The table below gives the volume per atom and minimum optical phonon frequency of 11 crystals of space group I4/m, which I calculated with PBE in Quantum ESPRESSO.

```
crystal    volume per atom (Å³)  min. optical phonon at Γ (cm⁻¹)
Sc4InN5                  11.804                           160.13
MgCd2MoO6                11.890                          -154.71
YSc4N5                   12.167                           174.76
Ca2ZrTiO6                12.416                          -141.18
Sr2TaGaO6                12.622                           -26.52
MgMoPb2O6                12.924                           -64.61
Sr2TiSnO6                12.937                           -49.88
Sr2HfTiO6                13.077                           -39.84
Sr2ZrHfO6                14.078                           -90.82
Sr2SnPbO6                14.563                          -117.35
Ba2CaWO6                 15.147                            21.58
```

In this set, knowing the minimum optical phonon frequency of a crystal tells little about its volume per atom. Of all entries, Ba2CaWO6 shows the largest volume per atom (15.147 Å³) and Sc4InN5 the smallest (11.804 Å³).

I report imaginary phonon frequencies with a minus sign in the table. A structure with such a mode is not stable in this form.